Results for crystals of space group P4/mmm: elastic constant C11, elastic constant C13 and Young's modulus

Listed below are the elastic constant C11, elastic constant C13 and Young's modulus of 16 crystals of space group P4/mmm, each of them calculated at the MACE-MPA-0 level with MACE.

```
crystal      C11 (GPa)  C13 (GPa)  Young's modulus (GPa)
Sn2Pb2Te3Se         64      11.55                     52
MgZr2As3Cl         122      13.70                     88
GaInSb2             73      17.03                     49
MgSnTeS             90      19.01                     60
CuPbTe2             66      24.92                     42
BaHfSO2            219      37.59                    140
Al2Rh              257      64.41                    174
ScPb2AsO6          228      81.49                    170
AlCuAg2            131      88.83                     91
TiAl2Cu            200      99.75                    194
Ti2FeSnC           296     121.89                    179
CuAgPt2            192     129.07                    135
Co7Pd6Pt           326     148.77                    235
Cr6IrRuN2          432     149.02                    285
Co2NiRu            342     167.16                    298
TaW2Mo             493     223.45                    327
```

In most cases, a crystal whose elastic constant C11 is higher than that of another also has the higher Young's modulus of the two, though some pairs depart from this pattern. The comparison between Al2Rh and TiAl2Cu does not fit this picture. The elastic constant C11 of Al2Rh is 257 GPa, higher than the 200 GPa of TiAl2Cu, but the Young's modulus of Al2Rh is lower, at 174 GPa compared with 194 GPa. For the 3 crystals that contain tellurium, the Young's modulus averages 51 GPa, whereas for the remaining crystals it averages 182 GPa.